Debye temperature and longitudinal speed of sound for crystals of space group Fmmm

For 8 crystals of space group Fmmm, I calculated the Debye temperature and longitudinal speed of sound with MACE-MPA-0, using MACE. The values are collected below.

```
crystal,elastic Debye temperature (K),longitudinal speed of sound (km/s)
Nb2Re,338.4,5.556
Cr2Pd3Pt3,343.9,4.817
Mn2Fe3,449.4,4.985
NiCu3O4,348.6,5.400
TiTa2Al9,563.2,7.065
FeCo7Ni8,530.7,6.454
CsSnPbCl5,120.0,2.074
Hf2W,191.7,3.526
```

On the whole, the Debye temperature follows the longitudinal speed of sound: where the longitudinal speed of sound is higher, the Debye temperature is usually higher too. An exception is Nb2Re: its longitudinal speed of sound (5.556 km/s) is higher than that of Mn2Fe3 (4.985 km/s), yet its Debye temperature (338.4 K) is lower than that of Mn2Fe3 (449.4 K).